### Calculated elastic constant C33, band gap and elastic constant C13 of crystals of space group P-3m1

The table lists the elastic constant C33, band gap and elastic constant C13 of 8 crystals of space group P-3m1. All values were calculated with PBE in SIESTA.

| crystal | C33 (GPa) | band gap (eV) | C13 (GPa) |
|---|---|---|---|
| Si2Ge | 167.5 | 0.635 | 31 |
| BaCd2P2 | 92.1 | 0.779 | 31 |
| Ta2Mo | 268.6 | 0.000 | 182 |
| Si2Sn | 140.7 | 0.000 | 30 |
| Mg3Sb2 | 77.8 | 0.167 | 21 |
| TaNbC2 | 640.0 | 0.000 | 183 |
| SrMg2P2 | 97.5 | 1.486 | 26 |
| TaMoC2 | 639.6 | 0.000 | 248 |

We can split the table in two. The 3 crystals that contain tantalum average 0.000 eV in band gap. The others average 0.613 eV. The band gap tends to fall as the elastic constant C33 rises. When the elastic constant C33 is higher, the band gap is mostly smaller. SrMg2P2 and Mg3Sb2 break the pattern. The elastic constant C33 is 97.5 GPa for SrMg2P2 and 77.8 GPa for Mg3Sb2. The band gap is 1.486 eV for SrMg2P2 and 0.167 eV for Mg3Sb2, so that of SrMg2P2 is larger.